The table below lists the band gap, transverse speed of sound and Young's modulus of 7 crystals of space group R-3m, all calculated with PBEsol in VASP.

| crystal | band gap (eV) | transverse speed of sound (km/s) | Young's modulus (GPa) |
|---|---|---|---|
| ScTi2B6 | 0.00 | 7.7 | 560 |
| CuPt | 0.00 | 2.4 | 238 |
| AgPt | 0.00 | 2.0 | 178 |
| P | 0.00 | 4.4 | 151 |
| AuPt | 0.00 | 1.6 | 149 |
| RbLaSe2 | 2.16 | 2.0 | 50 |
| Cu3AgO2 | 0.69 | 1.3 | 31 |

Crystals with a higher Young's modulus tend to have a higher transverse speed of sound as well, though there are exceptions. Exceptions exist. For CuPt, the Young's modulus is 238 GPa and the transverse speed of sound 2.4 km/s, for P they are 151 GPa and 4.4 km/s, so the Young's modulus of CuPt is higher while its transverse speed of sound is lower.

As is typical for PBEsol, the calculated band gaps tend to be smaller than measured values.